# Crystals with the cubic perovskite structure: elastic constant C44 and mean nearest-neighbour distance

We calculate the elastic constant C44 and mean nearest-neighbour distance of 8 crystals with the cubic perovskite structure with PBE in VASP 6.6.1 and collect the values in the table below.

```
crystal,C44 (GPa),mean nearest-neighbour distance (Å)
RbPbBr3,3.55,3.2372
CsTlBr3,5.33,3.1806
RbSnBr3,4.15,3.1756
RbGeBr3,8.36,3.0150
CsCdCl3,12.46,2.8842
KNiF3,32.87,2.2075
SrMoO3,63.75,2.1661
HgReO3,60.31,2.1445
```

Of all entries, SrMoO3 reaches the highest elastic constant C44 (63.75 GPa), while RbPbBr3 stays at the lowest (3.55 GPa). The table shows a tendency for the elastic constant C44 to decrease as the mean nearest-neighbour distance increases. CsTlBr3 and RbSnBr3 go against this tendency: CsTlBr3 has the larger mean nearest-neighbour distance (3.1806 Å against 3.1756 Å), yet its elastic constant C44 is higher (5.33 GPa against 4.15 GPa). The series RbGeBr3 8.36 GPa, RbSnBr3 4.15 GPa, RbPbBr3 3.55 GPa replaces one element by the next heavier member of its group, and the elastic constant C44 decreases each time. We split the table: the 4 crystals that contain bromine average 5.35 GPa in elastic constant C44, the others 42.35 GPa.